## Calculated volume per atom, maximum atomic spin moment and density of crystals that contain aluminium

The following values of volume per atom, maximum atomic spin moment and density for 10 crystals that contain aluminium are calculated, not measured. The calculations used PBEsol as implemented in VASP.

```
crystal        structure  volume per atom (Å³)  max. spin moment of an atom (μB)  density (g/cm³)
Y2V2AlSb            Amm2                 21.17                              1.24             5.60
Cr4AlS8            F-43m                 15.44                              0.26             4.07
MnAlPt          P6_3/mmc                 14.08                              3.18            10.89
Al6CoPtIr4        P4/mmm                 13.23                              0.31            12.40
Al8CoNiPt2Ru4     I4/mmm                 13.06                              0.57             8.97
MnAl5Co2PtIr          Pm                 12.44                              1.06             9.28
Al7Co3Ni2Pt2        P2/m                 12.31                              0.54             8.42
AlFe2Mo           I4/mmm                 12.18                              0.98             8.00
AlFeCo2             Cmmm                 11.16                              2.72             7.47
AlCuSnO4            Imma                 11.10                              0.25             5.84
```

MnAlPt has the largest maximum atomic spin moment in the table, at 3.18 μB, while AlCuSnO4 has the smallest, at 0.25 μB. The density and the maximum atomic spin moment do not appear to be related in any consistent way here.